Table of density of states near the Fermi level and density for crystals of space group P-4m2 that contain antimony

The table holds calculated density of states near the Fermi level and density. It covers 8 crystals of space group P-4m2 that contain antimony. The calculations used PBEsol in VASP.

| crystal | DOS within 0.2 eV of the Fermi level (states/eV per atom) | density (g/cm³) |
|---|---|---|
| AlSb3P4 | 0.34 | 4.2 |
| La2ZnNiSb4 | 0.33 | 7.7 |
| La2NiCuSb4 | 0.43 | 7.7 |
| Zr2GaSb3 | 0.36 | 7.8 |
| La2CuRhSb4 | 0.60 | 7.9 |
| V2AgSb3 | 0.57 | 8.3 |
| La2CuIrSb4 | 0.65 | 8.7 |
| Hf2AgSb3 | 0.49 | 10.4 |

- Hf2AgSb3 has the highest density in the table, 10.4 g/cm³. AlSb3P4 has the lowest density, 4.2 g/cm³.
- There is a positive tendency. Where the density is higher, the density of states near the Fermi level is mostly higher too.
- An exception: Hf2AgSb3 has a higher density than La2CuRhSb4 (10.4 g/cm³ against 7.9 g/cm³). Its density of states near the Fermi level is lower all the same (0.49 states/eV per atom against 0.60 states/eV per atom).
- Same density, nearly: 7.8 g/cm³ for Zr2GaSb3, 7.9 g/cm³ for La2CuRhSb4. The density of states near the Fermi level, however, is 0.36 states/eV per atom and 0.60 states/eV per atom.